### Screening results: outward shift of the neighbours, maximum shift of a host atom and defect formation energy for carbon vacancies

For this screening we calculated the outward shift of the neighbours, maximum shift of a host atom and defect formation energy of 12 carbon vacancies using PBEsol as implemented in VASP, and the results are collected in the table.

```
crystal  crystal structure                                                                                       defect  mean outward shift of neighbours (Å)  max. shift of a host atom (Å)  defect formation energy (eV)
WSiC2                  R3m                                                    C vacancy (3-fold site), cell of 27 atoms                                 -0.19                          0.486                           1.2
TaC                 P6_3mc                                                    C vacancy (site 2 of 2), cell of 31 atoms                                 -0.21                          0.236                           1.4
NbSiC2                 R3m                                          C vacancy (next to 3 Nb and 1 Si), cell of 27 atoms                                 -0.08                          0.170                           0.6
GeSiC2                P3m1  C vacancy (next to 1 Ge and 3 Si), −1% biaxial strain in the (0001) plane, cell of 31 atoms                                  0.04                          0.147                           3.5
ZrSiC2                P3m1                                          C vacancy (next to 1 Si and 3 Zr), cell of 31 atoms                                 -0.10                          0.143                           1.0
Si4SnC5                R3m                                                    C vacancy (site 2 of 5), cell of 39 atoms                                 -0.06                          0.120                          -0.1
Sc2CO                 R-3m                                                                  C vacancy, cell of 27 atoms                                  0.09                          0.092                           0.8
HfWC                  P3m1                                                                  C vacancy, cell of 26 atoms                                  0.03                          0.076                           2.7
NbC            zinc blende                                                                  C vacancy, cell of 31 atoms                                 -0.03                          0.075                           1.5
TiTaAlC              P-3m1                                                   C vacancy (next to 6 Ti), cell of 31 atoms                                  0.07                          0.069                           3.1
ZrTa7C8             I4/mmm                                                    C vacancy (site 3 of 4), cell of 31 atoms                                  0.06                          0.060                           0.7
Ti8C5                 R-3m                                                    C vacancy (site 1 of 3), cell of 25 atoms                                  0.06                          0.059                           2.9
```

- As a rule, though not without exceptions, a crystal with a larger outward shift of the neighbours in this table has a smaller maximum shift of a host atom.
- An exception to this trend shows up with the C vacancy in Sc2CO and the C vacancy in ZrTa7C8. Although the C vacancy in Sc2CO has the larger outward shift of the neighbours of the two (0.09 Å against 0.06 Å), its maximum shift of a host atom is larger, at 0.092 Å against 0.060 Å.
- Among these crystals, the C vacancy in WSiC2 has the largest maximum shift of a host atom, at 0.486 Å, while the C vacancy in Ti8C5 has the smallest maximum shift of a host atom, at 0.059 Å.

The defects are neutral, and their energies refer to atoms exchanged with the pure elements.